VASP calculations with PBE+D3(BJ) provided the band gaps of the 11 crystals that contain hydrogen in the table. The mean atomic mass given in the table derives from the formula alone.

| crystal | structure | mean atomic mass (u) | band gap (eV) |
|---|---|---|---|
| BiH2 | CdI2 type | 70.3 | 0.0 |
| CsHS | I4/m | 55.3 | 3.5 |
| TiHSe2 | P-3m1 | 51.7 | 0.0 |
| H2Se | P4mm | 27.0 | 0.0 |
| HF | P1 | 10.0 | 6.6 |
| H12C4Cl3 | P1 | 8.8 | 5.4 |
| H18C8N4O5 | C2 | 7.2 | 3.7 |
| H3C2N | P2_1/c | 6.8 | 6.7 |
| H3C2N | Cmc2_1 | 6.8 | 6.4 |
| H4C2O | P2_1/c | 6.3 | 5.5 |
| H15C2N3 | P1 | 4.1 | 3.9 |

The table shows a tendency for the mean atomic mass and the band gap to vary in opposite directions. Contrary to this tendency, the band gap of HF (6.6 eV) is larger than that of H15C2N3 (3.9 eV), even though the mean atomic mass of HF (10.0 u) is higher than that of H15C2N3 (4.1 u).

Another exception concerns CsHS and H2Se. The mean atomic mass of CsHS, 55.3 u, is higher than that of H2Se, 27.0 u, yet the band gap of CsHS, 3.5 eV, is larger than that of H2Se, 0.0 eV. The mean band gap is 5.3 eV for the 6 crystals that contain carbon and 2.0 eV for the rest.